**Calculated minimum optical phonon frequency and Debye temperature of crystals of space group Pm-3m**

This table holds calculated minimum optical phonon frequency and Debye temperature for 9 crystals of space group Pm-3m. The calculations were done in tblite at the GFN1-xTB level.

\begin{tabular}{lrr}
\hline
crystal & min. optical phonon at Γ (cm⁻¹) & elastic Debye temperature (K) \\
\hline
TiGa3N4 & -184.3 & 523.40 \\
ScGa3N4 & 104.5 & 570.29 \\
V4CN3 & 123.8 & 605.20 \\
Ti4CN3 & 210.2 & 729.73 \\
Ti4C3N & 225.2 & 799.60 \\
Cu4Br3Cl & 49.8 & 250.53 \\
Ag4Br3Cl & 19.4 & 147.17 \\
ZrV3C4 & 144.5 & 678.08 \\
HfV3C4 & 104.3 & 580.63 \\
\hline
\end{tabular}

There is a tendency for the minimum optical phonon frequency to be higher when the Debye temperature is higher. One exception is TiGa3N4. Its Debye temperature is higher than that of Cu4Br3Cl (523.40 K against 250.53 K), and still its minimum optical phonon frequency, at −184.3 cm⁻¹, is lower than that of Cu4Br3Cl, at 49.8 cm⁻¹.

In the phonon table, a negative frequency stands for an imaginary one. An imaginary frequency means that the structure is not stable in this form.